In this example, UPET and PET-OMAD-S+D3(BJ) were used to calculate the density, elastic constant C11, elastic constant C33 and elastic constant C12 for 10 crystals that contain gallium, and the results are collected in the table below.

| crystal | structure | density (g/cm³) | C11 (GPa) | C33 (GPa) | C12 (GPa) |
|---|---|---|---|---|---|
| GaInB2N4 | P-42m | 6.026 | 349 | 459.9 | 175.2 |
| Ga6InN7 | R3m | 6.381 | 316 | 363.8 | 113.9 |
| AlGaInN3 | P3m1 | 5.765 | 280 | 353.3 | 122.4 |
| Ga5In3N8 | P3m1 | 6.598 | 262 | 329.1 | 114.4 |
| YAl2GaN4 | P-42m | 4.584 | 210 | 219.8 | 149.0 |
| AlGaPN | P3m1 | 4.017 | 187 | 239.6 | 79.7 |
| Y2GaInN4 | P-42m | 5.715 | 180 | 168.0 | 127.4 |
| Ga5As4P | R3m | 5.250 | 134 | 142.7 | 47.4 |
| Ga3In2P5 | R3m | 4.569 | 131 | 150.6 | 50.9 |
| AlGa2As3 | P3m1 | 4.900 | 128 | 136.8 | 45.8 |

Among these crystals, Ga5In3N8 has the highest density (6.598 g/cm³). The lowest value, 4.017 g/cm³, is found for AlGaPN. Next, compare density and elastic constant C11. In this table, a higher density usually goes along with a higher elastic constant C11. Not every pair follows it. Compare AlGa2As3 and AlGaPN: the density of AlGa2As3 is 4.900 g/cm³, that of AlGaPN is 4.017 g/cm³, but for the elastic constant C11 we find 128 GPa for AlGa2As3 and 187 GPa for AlGaPN, so the elastic constant C11 of AlGa2As3 is lower.